**Crystals of two elements compared by band gaps**

For 8 crystals of two elements, the band gaps below were computed with G0W0@PBEsol using VASP. Before these calculations, the structures were relaxed using r2SCAN+D3(BJ). The column of mean atomic mass is taken from the formula alone.

| crystal | structure | mean atomic mass (u) | band gap (eV) |
|---|---|---|---|
| BiBr | C2/m | 144.44 | 1.248 |
| HfSe2 | CdI2 type | 112.14 | 1.182 |
| GaSe | P-6m2 | 74.35 | 1.848 |
| GaSe | R3m | 74.35 | 1.906 |
| SiSe2 | Ibam | 62.01 | 3.103 |
| ZrS2 | CdI2 type | 51.78 | 1.773 |
| ZrCl4 | P2/c | 46.60 | 5.923 |
| SiS2 | CdI2 type | 30.74 | 2.375 |

At the extremes of band gap stand ZrCl4 with 5.923 eV and HfSe2 with 1.182 eV. The mean atomic mass mostly falls as the band gap rises: a larger band gap tends to come with a lower mean atomic mass. GaSe (R3m) goes against this: its band gap is larger than that of ZrS2 (1.906 eV against 1.773 eV), yet its mean atomic mass is higher (74.35 u against 51.78 u).